### Films that contain tin: band gap, mean nearest-neighbour distance and surface energy

This table collects calculated band gap, mean nearest-neighbour distance and surface energy for 8 films that contain tin. The calculations were carried out in VASP 6.6.1 with PBE.

| crystal | crystal structure | film | band gap (eV) | mean nearest-neighbour distance (Å) | surface energy (J/m²) |
|---|---|---|---|---|---|
| SnCO4(100) | I-4 | 9.7 Å | 2.015 | 1.505 | -0.3 |
| GeSnO4(010) | P2_1/c | 9.4 Å | 1.486 | 1.910 | 0.9 |
| HfSnO4(010) | Cmmm | 10.3 Å | 1.222 | 2.035 | 1.2 |
| SnPb2SeS2(11-20) | P3m1 | 6.4 Å | 0.546 | 2.659 | 0.4 |
| InAu2SnSb2(11-20) | R3m | 7.3 Å | 0.000 | 2.847 | 0.3 |
| CoRu2Sn(110) | Heusler | 4.4 Å | 0.000 | 2.512 | 1.4 |
| HfNiSn(110) | half-Heusler | 8.6 Å | 0.000 | 2.564 | 1.9 |
| CaZrCu2Sn2(11-20) | R3m | 6.7 Å | 0.000 | 2.692 | 1.2 |

For the 3 crystals that contain oxygen, the average band gap comes to 1.574 eV, against 0.109 eV for the remaining crystals. There is a general tendency for the mean nearest-neighbour distance to be smaller where the band gap is larger. SnPb2SeS2(11-20) and CoRu2Sn(110) are a case where the tendency fails, since SnPb2SeS2(11-20) has the larger band gap (0.546 eV compared with 0.000 eV) but a mean nearest-neighbour distance that is larger (2.659 Å compared with 2.512 Å).